Young's modulus and electronic permittivity for a set of crystals of space group Pmm2

The table lists the Young's modulus and electronic permittivity of 15 crystals of space group Pmm2, calculated with PBEsol in VASP.

```
crystal,Young's modulus (GPa),electronic relative permittivity
NaYSO,20,3.806
Mg3CdTe2SeS,37,5.765
Mg3CdTeSeS2,41,5.258
MgZn5Te6,55,8.488
MgZn5Se6,68,6.908
ZrHfTeO3,69,10.390
MgZn5S6,80,5.695
Cs2TaNbO6,83,4.136
MgZnO2,115,4.157
BaTi2SnO6,119,6.293
Li2TaNbO6,181,4.692
BaZr2PbO6,185,5.477
BaSrZr2O6,214,4.776
YScIn2N4,253,9.332
Al2GaBN4,341,5.027
```

The Young's modulus shows no systematic dependence on the electronic permittivity for these crystals. For MgZn5S6 5.695, MgZn5Se6 6.908, MgZn5Te6 8.488, where only one element changes down a group, each step brings a rise in the electronic permittivity.